We calculated the surface energy, work function, density of states near the Fermi level and mean nearest-neighbour distance of 10 films that contain boron with PBEsol. The runs were done in VASP 6.6.1. The table shows the results.

```json
[
  {"crystal": "CoReB(100)", "crystal structure": "Pnma", "film": "11.1 Å", "surface energy (J/m²)": 3.8, "work function (eV)": 5.36, "DOS within 0.2 eV of the Fermi level (states/eV per atom)": 0.781, "mean nearest-neighbour distance (Å)": 2.1284},
  {"crystal": "GdB12(001)", "crystal structure": "Fm-3m", "film": "11.2 Å", "surface energy (J/m²)": 3.9, "work function (eV)": 5.25, "DOS within 0.2 eV of the Fermi level (states/eV per atom)": 0.189, "mean nearest-neighbour distance (Å)": 1.7632},
  {"crystal": "FeNiB2(010)", "crystal structure": "Pmc2_1", "film": "11.7 Å", "surface energy (J/m²)": 3.1, "work function (eV)": 5.17, "DOS within 0.2 eV of the Fermi level (states/eV per atom)": 0.514, "mean nearest-neighbour distance (Å)": 1.9237},
  {"crystal": "RuB2(100)", "crystal structure": "Pmmn", "film": "5.7 Å", "surface energy (J/m²)": 2.9, "work function (eV)": 5.15, "DOS within 0.2 eV of the Fermi level (states/eV per atom)": 0.360, "mean nearest-neighbour distance (Å)": 1.8517},
  {"crystal": "Fe4B3(001)", "crystal structure": "C2/c", "film": "7.4 Å", "surface energy (J/m²)": 3.8, "work function (eV)": 4.64, "DOS within 0.2 eV of the Fermi level (states/eV per atom)": 0.702, "mean nearest-neighbour distance (Å)": 1.9195},
  {"crystal": "MnCoNi2B2(110)", "crystal structure": "Fmm2", "film": "5.4 Å", "surface energy (J/m²)": 2.8, "work function (eV)": 4.58, "DOS within 0.2 eV of the Fermi level (states/eV per atom)": 0.741, "mean nearest-neighbour distance (Å)": 2.0101},
  {"crystal": "WB2(10-10)", "crystal structure": "P6_3/mmc", "film": "5.0 Å", "surface energy (J/m²)": 3.1, "work function (eV)": 4.55, "DOS within 0.2 eV of the Fermi level (states/eV per atom)": 0.471, "mean nearest-neighbour distance (Å)": 1.8188},
  {"crystal": "RhB(10-10)", "crystal structure": "NiAs type", "film": "8.7 Å", "surface energy (J/m²)": 2.8, "work function (eV)": 4.42, "DOS within 0.2 eV of the Fermi level (states/eV per atom)": 0.239, "mean nearest-neighbour distance (Å)": 2.0808},
  {"crystal": "AlBPN(010)", "crystal structure": "Cm", "film": "4.6 Å", "surface energy (J/m²)": 1.1, "work function (eV)": 4.38, "DOS within 0.2 eV of the Fermi level (states/eV per atom)": 0.298, "mean nearest-neighbour distance (Å)": 1.6944},
  {"crystal": "MgBC(11-20)", "crystal structure": "P-6m2", "film": "10.0 Å", "surface energy (J/m²)": 1.7, "work function (eV)": 3.43, "DOS within 0.2 eV of the Fermi level (states/eV per atom)": 0.200, "mean nearest-neighbour distance (Å)": 1.8700}
]
```

The work function and the surface energy tend to rise together. A larger work function mostly goes with a higher surface energy. One exception is FeNiB2(010). It has a larger work function than Fe4B3(001) (5.17 eV against 4.64 eV), but a lower surface energy (3.1 J/m² against 3.8 J/m²).

The work function ranges from 3.43 eV for MgBC(11-20) to 5.36 eV for CoReB(100). RhB(10-10) and AlBPN(010) are close in work function (4.42 eV and 4.38 eV). They are far apart in surface energy (2.8 J/m² and 1.1 J/m²).